### Calculated substitution energy, distance to the site's neighbours and change in volume per atom of point defects in crystals that contain carbon

Calculated values of substitution energy, distance to the site's neighbours and change in volume per atom are given below for 11 point defects in crystals that contain carbon. All were obtained with MACE-MPA-0 using MACE 0.3.16.

| crystal | crystal structure | defect | substitution energy (eV) | mean distance to neighbours (Å) | change in volume (%) |
|---|---|---|---|---|---|
| HfNb3C2N2 | P-6m2 | S-doped, cell of 32 atoms | 1.45 | 2.4542 | 3.0 |
| SiC | P6_3mc | Cd-doped, cell of 32 atoms | 4.34 | 2.1423 | 2.9 |
| TaNbC2 | P-6m2 | Pb-doped, cell of 36 atoms | 4.97 | 2.3020 | 1.7 |
| Zr2CN | P4/mmm | B-doped, cell of 32 atoms | 2.96 | 2.3628 | 1.5 |
| Ti3W3C5 | Cm | Hf-doped, cell of 33 atoms | 0.05 | 2.2143 | 1.3 |
| Ge3C | R3m | Sb-doped, cell of 48 atoms | 0.55 | 2.3553 | 1.2 |
| Ti2PbC | P6_3/mmc | Hf-doped, cell of 32 atoms | 0.02 | 2.2362 | 1.0 |
| Ti3SiC2 | P6_3/mmc | O-doped, cell of 48 atoms | −3.46 | 2.1726 | 0.0 |
| GeC7 | P-43m | Ca-doped, cell of 64 atoms | 3.96 | 2.0842 | −0.1 |
| TiNbC | P3m1 | Ta-doped, cell of 27 atoms | −0.11 | 2.1722 | −0.1 |
| HfSiC2 | Cm | Nb-doped, −1.5% biaxial strain in the (11-20) plane, cell of 32 atoms | 0.21 | 2.0540 | −0.3 |

The distance to the site's neighbours ranges from 2.0540 Å for Nb-doped HfSiC2 to 2.4542 Å for S-doped HfNb3C2N2. Crystals with a larger change in volume per atom tend to have a larger distance to the site's neighbours as well.

An exception is formed by Cd-doped SiC and Sb-doped Ge3C: the change in volume per atom of Cd-doped SiC (2.9 %) is larger than that of Sb-doped Ge3C (1.2 %), yet its distance to the site's neighbours (2.1423 Å) is smaller than that of Sb-doped Ge3C (2.3553 Å). A mean distance to the site's neighbours of 2.1230 Å is found for the 3 crystals that contain silicon, compared with 2.2727 Å for the remainder. For the defect energies, neutral defects and exchange of atoms with the pure elements are assumed.